**Crystals that contain tin: minimum direct gap and volume per atom**

Below you'll find minimum direct gap and volume per atom for 11 crystals that contain tin. These are calculated values. I used Quantum ESPRESSO with PBE. The mean atomic mass only depends on the formula. It isn't one of the calculated values.

| crystal | mean atomic mass (u) | minimum direct gap (eV) | volume per atom (Å³) |
|---|---|---|---|
| MgSnB2O6 (R-3) | 26.06 | 3.68 | 9.89 |
| SiGeSn2O8 (Pm) | 38.84 | 1.21 | 10.68 |
| Li2WSnO6 (R3) | 41.24 | 2.90 | 10.76 |
| In2GeSnO7 (Cm) | 48.45 | 1.66 | 14.26 |
| AuSn2BiO6 (Pmm2) | 73.94 | 0.79 | 14.41 |
| SnO2 (P3_221) | 50.24 | 1.91 | 18.31 |
| Hf2NiPtSn2 (R3m) | 141.36 | 1.11 | 20.55 |
| SnPbO2 (Imma) | 89.48 | 1.73 | 20.79 |
| Ge3Sn3P8 (R3) | 58.70 | 0.18 | 23.01 |
| SnO2 (P6_3/mmc) | 50.24 | 1.40 | 29.50 |
| CsSnI3 (cubic perovskite) | 126.46 | 0.51 | 50.12 |

The largest volume per atom in the table belongs to CsSnI3 (50.12 Å³). The smallest belongs to MgSnB2O6 (9.89 Å³). If you sort by mean atomic mass, the volume per atom mostly rises along with it. A higher mean atomic mass tends to mean a larger volume per atom. SnO2 (P6_3/mmc) and Hf2NiPtSn2 are a counterexample. With 141.36 u against 50.24 u, Hf2NiPtSn2 has the higher mean atomic mass. But its volume per atom is smaller: 20.55 Å³, against 29.50 Å³ for SnO2 (P6_3/mmc).

With PBE, volumes tend to be slightly too large. That makes the densities slightly too low.